## Data set of crystals of space group Imm2: bulk modulus, volume per atom and longitudinal speed of sound

Here you will find 20 crystals of space group Imm2, each with its bulk modulus, volume per atom and longitudinal speed of sound. None of these values are measured. They come from MACE-MPA-0 calculations run in MACE.

```
crystal        bulk modulus (GPa)  volume per atom (Å³)  longitudinal speed of sound (km/s)
NbVN2                         327                  9.98                               8.299
TiTaN2                        329                 10.34                               7.147
HfTiNb2Si8                    167                 15.12                               7.102
Al2CoNi                       178                 11.81                               6.971
B3SbAsP                       155                 14.53                               6.948
Hf2Ti4TaNbO16                 181                 11.66                               6.737
ZrHfNbN3                      270                 11.67                               6.472
CoNi2Ru2Si10                  169                 14.08                               6.319
CoTc3                         294                 13.54                               6.289
TaCrN2                        267                  9.73                               6.280
Al3CoNi                       124                 13.18                               6.267
HfTa2NbO8                     235                 12.28                               6.240
MgZn4O5                       127                 12.37                               6.119
Co3NiRh                       207                 11.78                               6.036
Al3In2As4P                     69                 24.95                               5.047
CoCu3                         145                 11.71                               4.949
CoCu3Ag                       127                 13.08                               4.541
Ga3In2As5                      56                 26.11                               4.161
AlCuAg                         98                 14.72                               4.151
GaIn2BiSb2                     40                 34.91                               3.240
```

The volume per atom ranges from 9.73 Å³ for TaCrN2 to 34.91 Å³ for GaIn2BiSb2. As a rule, the bulk modulus is lower where the volume per atom is larger. This is a tendency, not a strict law. CoTc3 and CoCu3 go against this tendency. CoTc3 has the larger volume per atom of the two (13.54 Å³ against 11.71 Å³), yet its bulk modulus (294 GPa) is higher than that of CoCu3 (145 GPa). The same happens for HfTiNb2Si8 and Al3CoNi. Although HfTiNb2Si8 has a larger volume per atom (15.12 Å³, against 13.18 Å³ for Al3CoNi), its bulk modulus is higher, at 167 GPa compared with 124 GPa. Not every crystal here is known to be makeable. These calculations cannot show that, and some of the entries exist only on paper.